## Formation energy and minimum direct gap of crystals of four elements

We report here the formation energy and minimum direct gap of 9 crystals of four elements, each calculated with r2SCAN+rVV10 in VASP 6.6.1.

| crystal | structure | formation energy (eV/atom) | minimum direct gap (eV) |
|---|---|---|---|
| Pb4Bi2Te2S5 | R-3m | −0.5804 | 0.6 |
| HfGeSn2O8 | Pmm2 | −2.2375 | 1.5 |
| Li2NbSbO6 | R-3 | −2.3431 | 3.7 |
| Ag2PbPI | P3m1 | −0.1881 | 1.0 |
| ZnPb3Se2S2 | Cm | −0.5820 | 1.7 |
| LiScRhSb | F-43m | −0.9435 | 1.3 |
| Tl3AsSeS2 | Cm | −0.4089 | 1.2 |
| AgPbBrO | P4/nmm | −0.8689 | 0.7 |
| Y3Sc2Ga3N8 | Cm | −1.4151 | 1.8 |

With few exceptions, the formation energy is lower where the minimum direct gap is larger. For Ag2PbPI and Pb4Bi2Te2S5, the trend does not hold: the minimum direct gap is 1.0 eV for Ag2PbPI and 0.6 eV for Pb4Bi2Te2S5, whereas the formation energy is −0.1881 eV/atom and −0.5804 eV/atom, respectively, so the formation energy of Ag2PbPI is higher. Nor does the tendency hold for ZnPb3Se2S2 and LiScRhSb. Here the minimum direct gap of ZnPb3Se2S2, 1.7 eV, is larger than the 1.3 eV of LiScRhSb, but the corresponding formation energy values are −0.5820 eV/atom and −0.9435 eV/atom, so the formation energy of ZnPb3Se2S2 is higher. The 3 crystals that contain oxygen have a mean formation energy of −1.8165 eV/atom, compared with −0.6863 eV/atom for the rest. Ag2PbPI shows the highest formation energy in the set, −0.1881 eV/atom, and Li2NbSbO6 the lowest, −2.3431 eV/atom.